I ran SevenNet-0 calculations in SevenNet for 6 crystals of space group P-62m that contain phosphorus, and the table below gives the density, formation energy and lattice parameter a that came out of them. I included the mean atomic mass, though it comes from the formula alone and not from the calculations.

```
crystal	mean atomic mass (u)	density (g/cm³)	formation energy (eV/atom)	a (Å)
FeCo2MoP2	55.27	7.894	-0.625	5.832
Zr2P	71.14	6.258	-1.038	7.299
Ti2P	42.24	4.755	-1.148	6.644
Ca2PH3O6	17.51	2.681	-2.004	6.588
Mn2P	46.95	6.711	-0.540	6.103
CoNiMo2P2	61.91	8.404	-0.642	5.845
```

The density tends to move opposite to the lattice parameter a, in the sense that crystals whose lattice parameter a is larger mostly have a lower density. Zr2P and Ca2PH3O6 go against the trend. With a lattice parameter a of 7.299 Å, Zr2P lies above Ca2PH3O6 at 6.588 Å, while its density is higher, at 6.258 g/cm³ against 2.681 g/cm³. The largest lattice parameter a belongs to Zr2P and the smallest lattice parameter a belongs to FeCo2MoP2, with values of 7.299 Å and 5.832 Å.